**Tabulated density and mean nearest-neighbour distance of crystals of space group P-62m that contain boron**

Calculations with LDA in SIESTA provided the density and mean nearest-neighbour distance of 9 crystals of space group P-62m that contain boron, which are listed in the table below. Unlike the other columns, the mean atomic mass is obtained from the formula rather than from the calculations.

| crystal | density (g/cm³) | mean nearest-neighbour distance (Å) | mean atomic mass (u) |
|---|---|---|---|
| HfCoB | 12.315 | 2.284 | 82.74 |
| Ni6Si2B | 7.945 | 2.196 | 46.57 |
| InB5P6 | 2.921 | 1.918 | 29.56 |
| AlB5P6 | 2.260 | 1.900 | 22.24 |
| NbRuB | 9.540 | 2.334 | 68.26 |
| HfRuB | 12.890 | 2.373 | 96.79 |
| ScB5P6 | 2.656 | 1.933 | 23.74 |
| NbFeB | 8.394 | 2.241 | 53.19 |
| NbMnB | 8.235 | 2.251 | 52.88 |

Of all entries, HfRuB shows the largest mean nearest-neighbour distance and AlB5P6 the smallest, with values of 2.373 Å and 1.900 Å. The mean nearest-neighbour distance and the mean atomic mass tend to rise together: where the mean nearest-neighbour distance is larger, the mean atomic mass is mostly higher too. The comparison of NbRuB with HfCoB departs from the trend: the mean nearest-neighbour distance is 2.334 Å for NbRuB and 2.284 Å for HfCoB, but the mean atomic mass is 68.26 u and 82.74 u, so NbRuB has the lower value.